## Density, density of states near the Fermi level and volume per atom for a set of crystals of space group Cmmm that contain silicon

PBEsol calculations performed in VASP provide the density, density of states near the Fermi level and volume per atom of the 12 crystals of space group Cmmm that contain silicon collected here.

```
crystal     density (g/cm³)  DOS within 0.2 eV of the Fermi level (states/eV per atom)  volume per atom (Å³)
TaWSi4                 9.52                                                        0.2                 13.88
WSi                   12.35                                                        0.6                 14.25
HfSiS4                 4.81                                                        0.1                 19.25
ZrTi2VSi4              4.94                                                        0.6                 14.72
ZrTi2NbSi4             5.29                                                        0.6                 15.39
ZrTi2TaSi4             6.48                                                        0.6                 15.38
V5Si                   6.13                                                        1.0                 12.77
TiNbSi2                5.49                                                        0.5                 14.88
Ni3PtSi4               8.49                                                        0.3                 11.82
Ti4Al3Si               4.10                                                        0.7                 15.23
AlSi                   2.97                                                        0.4                 15.39
ZrNbNi4Si4             6.77                                                        0.6                 13.03
```

A higher density is, for most entries, accompanied by a smaller volume per atom. Compared with V5Si, WSi combines a higher density (12.35 g/cm³ versus 6.13 g/cm³) with a larger volume per atom (14.25 Å³ versus 12.77 Å³), contrary to the tendency stated above. WSi occupies more volume per atom than V5Si but is nonetheless denser. The reason is the mean atomic mass, which is 106 u for WSi and 47 u for V5Si. The heavier atoms more than compensate for the larger volume. Descending the group gives ZrTi2VSi4 14.72 Å³, ZrTi2NbSi4 15.39 Å³, ZrTi2TaSi4 15.38 Å³, so the volume per atom does not vary monotonically with the position in the group. HfSiS4 and Ni3PtSi4 mark the two ends of the volume per atom range, at 19.25 Å³ and 11.82 Å³ respectively.